### Calculated maximum atomic spin moment and density of states near the Fermi level of films that contain cobalt

We calculated the maximum atomic spin moment and density of states near the Fermi level of 11 films that contain cobalt with LDA, using GPAW, and collect the results here.

| crystal | crystal structure | film | max. spin moment of an atom (μB) | DOS within 0.2 eV of the Fermi level (states/eV per atom) |
|---|---|---|---|---|
| Co4Cu(001) | Immm | 12.2 Å | 1.7 | 1.07 |
| Co3Cu2(001) | Immm | 18.2 Å | 1.7 | 1.18 |
| CoRu3(10-10) | – | 9 Å, Co at the surface | 1.1 | 1.29 |
| In2CoNi(110) | P4/mmm | 8.6 Å | 0.5 | 0.73 |
| Fe3CoNiPd(010) | Amm2 | 3.6 Å | 2.8 | 1.22 |
| MnCo2Si(110) | Heusler | 3.9 Å | 3.0 | 0.98 |
| CoNi2CuPt2(001) | – | 12 Å, Co at the surface | 1.7 | 1.35 |
| CoPd(10-10) | P-3m1 | 9.1 Å | 1.8 | 1.09 |
| FeCo2Pt(010) | C2/m | 5.2 Å | 2.8 | 1.17 |
| Co2Pd(11-20) | CdI2 type | 5.1 Å | 1.9 | 1.05 |
| CoRh(100) | Pmmn | 7.8 Å | 1.7 | 1.77 |

The maximum atomic spin moment is largest for MnCo2Si(110), with 3.0 μB, and smallest for In2CoNi(110), with 0.5 μB. Across the table, the density of states near the Fermi level does not follow the maximum atomic spin moment in any obvious way.